# Crystals of three elements compared by density of states near the Fermi level and volume per atom

None of the values below were measured. The density of states near the Fermi level and volume per atom of these 16 crystals of three elements were calculated with PBE in Quantum ESPRESSO 7.5. Unlike the other columns, the mean atomic mass needs no calculation, since the formula alone fixes it.

| crystal | DOS within 0.2 eV of the Fermi level (states/eV per atom) | volume per atom (Å³) | mean atomic mass (u) |
|---|---|---|---|
| LaGa2Pd (Cmmm) | 0.63 | 21.704 | 96.2 |
| Zn2NiCu (P4/mmm) | 0.41 | 12.518 | 63.2 |
| LiAgSn2 (P-3m1) | 0.38 | 23.135 | 88.1 |
| HfMoSi (half-Heusler) | 0.80 | 19.418 | 100.8 |
| SrZnH4 (P4/mmm) | 0.12 | 11.690 | 26.2 |
| NbAlN2 (P3m1) | 0.44 | 12.150 | 37.0 |
| HfMoN2 (P-3m1) | 0.29 | 11.010 | 75.6 |
| Zr3BiN (Cmcm) | 0.65 | 19.186 | 99.3 |
| Al2NiAg (R3m) | 0.50 | 15.086 | 55.1 |
| SrPd2Sb2 (P4/nmm) | 0.48 | 24.028 | 108.8 |
| BaIn4Sn3 (P4/mmm) | 0.56 | 32.418 | 119.1 |
| Pt2GePb (Pmn2_1) | 0.38 | 19.369 | 167.5 |
| Nb2VN3 (Cm) | 0.15 | 10.226 | 46.5 |
| Zr2NbN3 (I4/mmm) | 0.40 | 11.689 | 52.9 |
| LaMnO3 (cubic perovskite) | 0.23 | 11.887 | 48.4 |
| LaTiO3 (cubic perovskite) | 0.43 | 12.382 | 47.0 |

Looking at volume per atom alone, BaIn4Sn3 leads with 32.418 Å³, and Nb2VN3 trails with 10.226 Å³. As a rule, mean atomic mass and volume per atom rise together in this table. HfMoN2 and LaTiO3 go against this tendency. HfMoN2 has the higher mean atomic mass (75.6 u against 47.0 u), yet its volume per atom is smaller than that of LaTiO3: 11.010 Å³ compared with 12.382 Å³. A further case is Pt2GePb set beside LiAgSn2. Here the higher mean atomic mass belongs to Pt2GePb, 167.5 u against 88.1 u, yet Pt2GePb comes out with a volume per atom of 19.369 Å³, which is smaller than the 23.135 Å³ of LiAgSn2. Split the table in two. The 3 crystals that contain niobium average 11.355 Å³ in volume per atom, the remainder 17.987 Å³.